**Calculated values of change in volume per atom, substitution energy and distance to the site's neighbours for sodium-doped crystals that contain nitrogen**

The following table gives the change in volume per atom, substitution energy and distance to the site's neighbours for 8 sodium-doped crystals that contain nitrogen. These values come from r2SCAN calculations carried out in the unnamed code.

\begin{tabular}{lrrrrr}
\hline
crystal & crystal structure & defect & change in volume (\%) & substitution energy (eV) & mean distance to neighbours (Å) \\
\hline
AlN & wurtzite & Na-doped, cell of 48 atoms & 1.88 & 7.519 & 2.1956 \\
MoN & P6\_3mc & Na-doped, cell of 32 atoms & 0.41 & 1.020 & 2.2313 \\
HfTi4N5 & R-3m & Na-doped, cell of 40 atoms & -0.52 & 1.505 & 2.2602 \\
MgSiN2 & Pna2\_1 & Na-doped, cell of 32 atoms & 1.65 & 3.580 & 2.2936 \\
InN & wurtzite & Na-doped, cell of 48 atoms & 0.61 & 3.535 & 2.3446 \\
ZrHf3Mo2N6 & R3 & Na-doped, cell of 48 atoms & 0.64 & 1.422 & 2.3676 \\
HfMoCN & P3m1 & Na-doped, cell of 36 atoms & -0.30 & 2.602 & 2.3905 \\
TaNO & C2/m & Na-doped, cell of 48 atoms & 3.48 & 7.176 & 2.5244 \\
\hline
\end{tabular}

The substitution energy is highest for Na-doped AlN (7.519 eV) and lowest for Na-doped MoN (1.020 eV). Crystals with a higher substitution energy tend to have a larger change in volume per atom as well.

Na-doped HfTi4N5 departs from this trend. Its substitution energy is higher than that of Na-doped MoN (1.505 eV against 1.020 eV), yet its change in volume per atom is smaller (-0.52 % against 0.41 %). The comparison of Na-doped HfMoCN with Na-doped ZrHf3Mo2N6 gives another counterexample. Of the two, Na-doped HfMoCN has the higher substitution energy, 2.602 eV against 1.422 eV. Its change in volume per atom, however, is smaller than that of Na-doped ZrHf3Mo2N6, -0.30 % against 0.64 %. Separating the 3 crystals that contain molybdenum from the rest gives a mean substitution energy of 1.681 eV for this group and 4.663 eV for the remainder.

The defects carry no charge, and their energies assume exchange of atoms with the pure elements.